I ran PBEsol calculations in FLEUR MaX-R8.1 for 6 elemental crystals, and the table collects their Drude plasma energy and basal-plane product of resistivity and mean free path. Before these calculations, the structures had been relaxed with r2SCAN.

| crystal | structure | Drude plasma energy (eV) | basal-plane product of resistivity and mean free path (×10⁻¹⁶ Ω m²) |
|---|---|---|---|
| Pd | R-3m | 5.95 | 3.949 |
| Ir | hcp | 9.27 | 4.958 |
| Ru | hcp | 8.79 | 5.193 |
| Rh | hcp | 8.33 | 4.565 |
| Al | hcp | 12.78 | 4.914 |
| Pt | hcp | 8.25 | 3.835 |

Crystals with a larger basal-plane product of resistivity and mean free path mostly have a higher Drude plasma energy as well, though not in every case. One case against the trend: for Ru the basal-plane product of resistivity and mean free path is 5.193 ×10⁻¹⁶ Ω m² and the Drude plasma energy is 8.79 eV, for Al the basal-plane product of resistivity and mean free path is 4.914 ×10⁻¹⁶ Ω m² and the Drude plasma energy is 12.78 eV. The larger basal-plane product of resistivity and mean free path here comes with the lower Drude plasma energy. Basal-plane product of resistivity and mean free path ranges from 3.835 ×10⁻¹⁶ Ω m² for Pt up to 5.193 ×10⁻¹⁶ Ω m² for Ru.